We calculated the volume per atom and isotopically pure lattice thermal conductivity at 300 K of 6 crystals of four elements with r2SCAN. The calculations used the unnamed code. The table gives the results.

| crystal | structure | volume per atom (Å³) | lattice thermal conductivity at 300 K, single isotopes (W/(m K)) |
|---|---|---|---|
| In2CuAgTe4 | I-4 | 32.143 | 4 |
| ZnCd5Te4Se2 | P3m1 | 31.945 | 4 |
| ZnGaCuSe3 | Cm | 22.152 | 8 |
| GaIn2SbAs2 | P3m1 | 28.701 | 10 |
| MgZn5Se2S4 | P3m1 | 21.122 | 14 |
| Zn2GaCuS4 | I-42m | 19.070 | 16 |

In most cases, a higher isotopically pure lattice thermal conductivity at 300 K goes with a smaller volume per atom. Compare GaIn2SbAs2 with ZnGaCuSe3. The isotopically pure lattice thermal conductivity at 300 K of GaIn2SbAs2 is higher, at 10 W/(m K) against 8 W/(m K). But its volume per atom is larger, at 28.701 Å³ against 22.152 Å³.